Films that contain zirconium, calculated work function and density of states near the Fermi level

11 films that contain zirconium. Columns: work function and density of states near the Fermi level. Values calculated with PBEsol, run in SIESTA. Geometry from a prior relaxation with PBE.

| crystal | crystal structure | film | work function (eV) | DOS within 0.2 eV of the Fermi level (states/eV per atom) |
|---|---|---|---|---|
| ZrHf2CN2(001) | I4/mmm | 13.9 Å | 2.48 | 0.253 |
| ZrHf2Si6(110) | – | 11 Å, Zr at the surface | 2.90 | 0.361 |
| ZrN(10-10) | NiAs type | 5.5 Å | 2.81 | 0.375 |
| ZrHfCN(11-20) | R3m | 9.8 Å | 2.88 | 0.381 |
| ZrHf2MoC4(010) | C2/m | 6.5 Å | 3.41 | 0.405 |
| ZrTiN2(110) | P4/mmm | 4.4 Å | 1.97 | 0.446 |
| ZrTiNbN3(010) | Imm2 | 8.9 Å | 2.59 | 0.483 |
| ZrTiSi2(010) | Pmn2_1 | 13.5 Å | 2.16 | 0.538 |
| ZrSi2(110) | Fddd | 6.6 Å | 3.62 | 0.584 |
| Zr2NbN3(10-10) | P-3m1 | 5.6 Å | 3.24 | 0.636 |
| ZrTiN(100) | Pmn2_1 | 6.4 Å | 2.59 | 0.957 |

ZrTiN(100) has the highest density of states near the Fermi level in the table, 0.957 states/eV per atom. ZrHf2CN2(001) has the lowest, 0.253 states/eV per atom. Checked work function against density of states near the Fermi level: no clear connection in these data. Averaged over the 4 crystals that contain hafnium, the density of states near the Fermi level is 0.350 states/eV per atom. Over the rest it is 0.574 states/eV per atom.